**Calculated bulk modulus and Young's modulus of crystals of three elements**

The table lists 11 crystals of three elements. For each, it gives the bulk modulus and Young's modulus. The values were calculated with MACE-MPA-0 in MACE 0.3.16.

```
crystal,structure,bulk modulus (GPa),Young's modulus (GPa)
TaW2N3,R32,444.1,441.17
Ba3SrSb2,Immm,23.2,32.50
NiSnSb,half-Heusler,81.4,43.19
Al2CoPt2,Imm2,178.7,185.90
InPd2Sb,Pmma,83.1,63.20
Sc5Ga3O12,R3,167.6,196.50
Al6SiGe,P-6m2,64.3,27.51
TaNb3P4,P1,207.3,291.13
TiTaSi2,Pmc2_1,164.9,238.09
ScSbO4,Cmmm,161.0,214.95
NbInC2,P3m1,124.0,104.61
```

- Bulk modulus and Young's modulus tended to rise together. A higher bulk modulus usually came with a higher Young's modulus.
- Al2CoPt2 went against this. Its bulk modulus was higher than that of TiTaSi2 (178.7 GPa against 164.9 GPa). Yet its Young's modulus was lower: 185.90 GPa against 238.09 GPa.
- The mean Young's modulus was 323.46 GPa for the 3 crystals that contain tantalum. It was 108.55 GPa for all other crystals.
- Of all the crystals, TaW2N3 reached the highest Young's modulus: 441.17 GPa. Al6SiGe had the lowest Young's modulus: 27.51 GPa.